Using rVV10 in the unnamed code, we computed the maximum atomic spin moment and density of states near the Fermi level of 10 crystals that contain cobalt. The table summarizes these results.

```
crystal    structure  max. spin moment of an atom (μB)  DOS within 0.2 eV of the Fermi level (states/eV per atom)
In3Co2Au3       P3m1                             1.792                                                        0.6
CdCoPb2O4     P4/mmm                             1.137                                                        0.6
Al2CoAg       P4/mmm                             0.577                                                        0.3
CoCuSe2        P-4m2                             1.555                                                        1.1
Ga2CoS4        P-3m1                             0.924                                                        0.2
Co3BN3        P4/mmm                             1.252                                                        0.7
CoPd5I2       I4/mmm                             2.333                                                        1.1
CoPS3           C2/m                             0.834                                                        0.3
CoSBr           Pmmn                             0.054                                                        0.3
Co2CCl2        P-3m1                             0.791                                                        0.5
```

The 3 crystals that contain sulfur have a mean density of states near the Fermi level of 0.3 states/eV per atom. The remaining crystals average 0.7 states/eV per atom. In most cases, the crystals with a higher density of states near the Fermi level also have a larger maximum atomic spin moment. Compare Al2CoAg with Ga2CoS4. The density of states near the Fermi level is higher for Al2CoAg (0.3 states/eV per atom against 0.2 states/eV per atom). The maximum atomic spin moment is smaller for Al2CoAg (0.577 μB against 0.924 μB).